Consider the following 8 crystals of space group P2/m that contain carbon. Their mean nearest-neighbour distance and density were calculated using UPET 0.3.1 at the PET-MAD-S 1.6 level, and the results are given in the table. The mean atomic mass column is obtained from the formula alone, not from the computed results.

\begin{tabular}{lrrr}
\hline
crystal & mean nearest-neighbour distance (Å) & mean atomic mass (u) & density (g/cm³) \\
\hline
AlAgB4C4 & 1.685 & 23 & 3.9 \\
GaAgB4C4 & 1.693 & 27 & 4.4 \\
InAgB4C4 & 1.742 & 31 & 4.8 \\
AgAuB4C4 & 1.691 & 40 & 5.7 \\
Zr4CN3 & 2.301 & 52 & 7.1 \\
Hf2TaNbC4 & 2.257 & 85 & 12.0 \\
HfTaC2 & 2.253 & 96 & 13.6 \\
Ta2W2CN & 2.138 & 126 & 16.2 \\
\hline
\end{tabular}

The mean nearest-neighbour distance is largest for Zr4CN3 (2.301 Å) and smallest for AlAgB4C4 (1.685 Å). The mean nearest-neighbour distance and the mean atomic mass broadly rise together: the crystals with a larger mean nearest-neighbour distance are, for the most part, those with a higher mean atomic mass.

This does not hold for every pair. Although the mean nearest-neighbour distance of Zr4CN3 (2.301 Å) is larger than that of Ta2W2CN (2.138 Å), the mean atomic mass of Zr4CN3 is lower: 52 u against 126 u. Down one group of the periodic table the mean nearest-neighbour distance rises at every step: AlAgB4C4 1.685 Å, GaAgB4C4 1.693 Å, InAgB4C4 1.742 Å. It should be borne in mind that such calculations cannot tell us whether every one of these crystals can be made. Some exist only on paper.